Calculations with PET-MAD-S 1.6 in UPET 0.3.1 gave the mean nearest-neighbour distance and formation energy shown below for 8 crystals of space group P-3m1 that contain palladium. No calculation is needed for the mean atomic mass, which follows from the formula.

```
crystal     mean nearest-neighbour distance (Å)  mean atomic mass (u)  formation energy (eV/atom)
ZnCu3Pd2                                 2.5524                  78.1                       −0.18
AgAuPd6Sn4                               2.7510                 118.2                       −0.39
CuAuPd2Sn2                               2.7318                 118.5                       −0.21
Al3Pd2                                   2.5237                  58.8                       −0.79
In3Pd2                                   2.7372                 111.5                       −0.56
AuPdSn2                                  2.7692                 135.2                       −0.31
Mg3Pd2                                   2.6900                  57.2                       −0.54
Cs2PdC2                                  2.2327                  79.3                       −0.10
```

As a rule, the mean nearest-neighbour distance is larger for the crystals whose mean atomic mass is higher. The tendency does not hold for Cs2PdC2 and Mg3Pd2. Although Cs2PdC2 has the higher mean atomic mass, 79.3 u against 57.2 u, its mean nearest-neighbour distance of 2.2327 Å is smaller than the 2.6900 Å of Mg3Pd2.